# Results for crystals of space group R3m that contain oxygen: elastic constant C11 and Poisson's ratio

We calculated the elastic constant C11 and Poisson's ratio of 9 crystals of space group R3m that contain oxygen with SevenNet-0, running SevenNet 0.13.0, and the values are set out in the table below. The column with the mean atomic mass did not come from the calculations but from the formulas.

| crystal | C11 (GPa) | Poisson's ratio | mean atomic mass (u) |
|---|---|---|---|
| YAgTeO | 47.22 | 0.42 | 85 |
| YAgSeO | 115.72 | 0.37 | 73 |
| Ga6BiPO14 | 179.39 | 0.34 | 40 |
| YAlO3 | 228.85 | 0.32 | 33 |
| Mg2Zn3Cd2O7 | 158.94 | 0.37 | 42 |
| Mg2Zn5CdO8 | 177.76 | 0.37 | 38 |
| YAgSO | 137.27 | 0.39 | 61 |
| Mg2Cu3O5 | 170.48 | 0.41 | 32 |
| HfTiCO | 279.84 | 0.35 | 64 |

In most cases, a crystal with a higher elastic constant C11 than another had a lower Poisson's ratio. One exception was Mg2Cu3O5: its elastic constant C11 was higher than that of YAgSeO (170.48 GPa against 115.72 GPa), yet its Poisson's ratio, 0.41, was higher than the 0.37 of YAgSeO. The 3 crystals that contain silver had a mean Poisson's ratio of 0.39, the others one of 0.36. No consistent rise or fall of the Poisson's ratio appeared in the series YAgSO 0.39, YAgSeO 0.37, YAgTeO 0.42, although only one element changed, down its group.